**Gap between filled and empty levels and maximum atomic spin moment across point defects in crystals that contain iodine**

Here are 8 point defects in crystals that contain iodine. Their gap between filled and empty levels and maximum atomic spin moment were calculated with HSE06 in VASP. Geometries come from an earlier relaxation with PBE+D3(BJ).

| crystal | crystal structure | defect | gap between filled and empty levels (eV) | max. spin moment of an atom (μB) |
|---|---|---|---|---|
| Sb4S4I3Br | Pm | As-doped, cell of 24 atoms | 0.26 | 0.185 |
| HfAsI | P3m1 | As vacancy, −1% biaxial strain in the (0001) plane, cell of 26 atoms | 0.23 | 0.081 |
| SbSeI | Pnma | 12.5% Te | 0.55 | 0.426 |
| CdI2 | P6_3mc | Te-doped, cell of 24 atoms | 0.00 | 0.378 |
| SbSI | Pnma | Te-doped, cell of 24 atoms | 0.64 | 0.452 |
| SbI3 | P-31m | I vacancy, cell of 23 atoms | 0.62 | 0.144 |
| BiI | C2/m | Sn-doped, cell of 24 atoms | 0.13 | 0.262 |
| BeI2 | Ibam | 10% B | 1.07 | 0.272 |

There is no clear relation between the gap between filled and empty levels and the maximum atomic spin moment in this table. Te-doped SbSI tops the table in maximum atomic spin moment with 0.452 μB, while the As vacancy in HfAsI sits at the bottom with 0.081 μB.